Computed Fermi velocity, density, formation energy and volume per atom for crystals that contain zirconium

What we had here were 8 crystals that contain zirconium, and for each of them we calculated the Fermi velocity, density, formation energy and volume per atom with AM05, using SIESTA.

| crystal | mean Fermi velocity (×10⁵ m/s) | density (g/cm³) | formation energy (eV/atom) | volume per atom (Å³) |
|---|---|---|---|---|
| ZrC (R-3m) | 2.086 | 5.18 | 0.233 | 16.56 |
| ZrTiH2 (Pmmm) | 2.915 | 5.22 | −0.450 | 11.23 |
| ZrHf (WC type) | 3.084 | 10.12 | 0.004 | 22.12 |
| Zr2Ag (I4/mmm) | 4.189 | 7.80 | −0.119 | 20.61 |
| ZrAg (P4/nmm) | 5.074 | 8.54 | −0.147 | 19.35 |
| Zr2BC (R-3m) | 5.652 | 6.32 | −0.707 | 13.48 |
| ZrInCN (P4/mmm) | 7.451 | 7.45 | −0.233 | 12.94 |
| ZrN (rock salt) | 10.580 | 7.38 | −2.086 | 11.84 |

ZrN stood out with the highest Fermi velocity of the set, 10.580 ×10⁵ m/s, and ZrC with the lowest Fermi velocity, 2.086 ×10⁵ m/s. There was a rough trend the other way round: a higher Fermi velocity tended to come with a lower formation energy. An exception we marked was Zr2Ag. Its Fermi velocity of 4.189 ×10⁵ m/s was higher than the 2.915 ×10⁵ m/s of ZrTiH2, but its formation energy of −0.119 eV/atom came out higher than the −0.450 eV/atom of ZrTiH2.